The table lists the band gaps of 15 crystals that contain barium, calculated with r2SCAN in Quantum ESPRESSO. Prior to these calculations, all structures were relaxed with PBEsol. Unlike the other columns, the mean atomic mass is determined by the composition alone and does not come from the calculations.

| crystal | structure | mean atomic mass (u) | band gap (eV) |
|---|---|---|---|
| BaLi3 | Fm-3m | 39.54 | 0.0 |
| Ba2NbVO6 | P4/mmm | 51.45 | 0.0 |
| BaZrCo2O6 | P4/mmm | 44.24 | 0.0 |
| BaSrTiNbO6 | P4/mmm | 46.17 | 0.0 |
| CsBa | C2/m | 135.12 | 0.0 |
| Ba2ZrTiS6 | P-3m1 | 60.61 | 0.0 |
| BaSrMnWO6 | F-43m | 55.97 | 0.3 |
| Ba2ZrS4 | I4/mmm | 70.59 | 0.9 |
| Ba5P4 | Pnma | 90.06 | 1.2 |
| BaSrTi2O6 | Pmm2 | 41.67 | 2.5 |
| BaTiO3 | Pm | 46.64 | 2.6 |
| Ba2ZrTiO6 | Fm-3m | 50.97 | 2.9 |
| Ba2CaWO6 | Fm-3m | 59.46 | 3.0 |
| Ba2HfTiO6 | Amm2 | 59.70 | 3.3 |
| BaPS3 | P2_1/c | 52.90 | 3.5 |

In this table, the mean atomic mass does not follow the band gap in any clear way.